Films with (11-20) faces: calculated band gap and ionisation energy

Using VASP 6.6.1, we computed the band gap and ionisation energy of 18 films with (11-20) faces at the PBE level. The results are listed in the table. All calculations were performed on structures that had previously been relaxed with PBEsol.

| crystal | crystal structure | film | band gap (eV) | ionisation energy (eV) |
|---|---|---|---|---|
| Si3Ge(11-20) | P3m1 | 3.9 Å, H-capped | 2.90 | 5.59 |
| ZnS(11-20) | wurtzite | 5.7 Å | 2.86 | 6.19 |
| SiC(11-20) | wurtzite | 10.8 Å, H-capped | 2.78 | 5.04 |
| ScZnAlO4(11-20) | R3m | 6.5 Å | 2.62 | 5.36 |
| MgZnSe2(11-20) | – | 8 Å, Se at the surface | 2.32 | 5.96 |
| Al2Ga3P4N(11-20) | R3m | 3.7 Å | 2.31 | 5.88 |
| SiGe3(11-20) | P3m1 | 5.9 Å, H-capped | 1.98 | 5.01 |
| ZnTe(11-20) | wurtzite | 12.8 Å | 1.89 | 5.19 |
| Cd3TeSeS(11-20) | P3m1 | 6.5 Å | 1.57 | 5.52 |
| AgBr(11-20) | wurtzite | 13.1 Å | 1.56 | 6.11 |
| AlIn2P3(11-20) | P3m1 | 8.1 Å | 1.41 | 5.42 |
| SiGe2Sn(11-20) | R3m | 6.2 Å, H-capped | 1.30 | 4.68 |
| GaInSb2(11-20) | P3m1 | 4.5 Å | 1.28 | 5.01 |
| Li4PCl(11-20) | R-3m | 6.3 Å | 1.24 | 3.99 |
| SnPbSeS(11-20) | R3m | 8.4 Å | 0.94 | 4.43 |
| B2PN(11-20) | P3m1 | 5.8 Å | 0.86 | 5.27 |
| GeSnTeSe(11-20) | R3m | 8.3 Å | 0.60 | 4.61 |
| GeTe(11-20) | R3m | 12.5 Å | 0.57 | 4.62 |

For the majority of entries, a crystal whose band gap is larger than that of another also has a higher ionisation energy. This trend is not without exceptions. SiC(11-20) has a larger band gap than AgBr(11-20) (2.78 eV against 1.56 eV), yet its ionisation energy is lower (5.04 eV against 6.11 eV). The ionisation energy ranges from 3.99 eV for Li4PCl(11-20) to 6.19 eV for ZnS(11-20).